**Values of mean nearest-neighbour distance and Fermi velocity for a set of crystals that contain arsenic**

This table lists the mean nearest-neighbour distance and Fermi velocity of 10 crystals that contain arsenic. All values were calculated with LDA in GPAW 26.7.0.

| crystal | structure | mean nearest-neighbour distance (Å) | mean Fermi velocity (×10⁵ m/s) |
|---|---|---|---|
| GaBSbAs | P3m1 | 2.2355 | 8.5 |
| Ru2AsS | Pmm2 | 2.3729 | 3.7 |
| MoAs | I4_1md | 2.5186 | 3.4 |
| MoAs | NiAs type | 2.5219 | 5.3 |
| NbMoAs2 | Imm2 | 2.5443 | 4.2 |
| Hg2AsCl | R3m | 2.5865 | 3.9 |
| GeAs | rock salt | 2.6553 | 14.7 |
| ZrAs | R3m | 2.6567 | 3.3 |
| BaAuAs | P-6m2 | 2.8630 | 2.6 |
| AsTe | rock salt | 2.9006 | 15.3 |

For AsTe the Fermi velocity is 15.3 ×10⁵ m/s. No crystal in the table goes above that. For BaAuAs it is 2.6 ×10⁵ m/s, and none goes below. Look at the Fermi velocity and mean nearest-neighbour distance columns side by side. No clear trend appears in this set.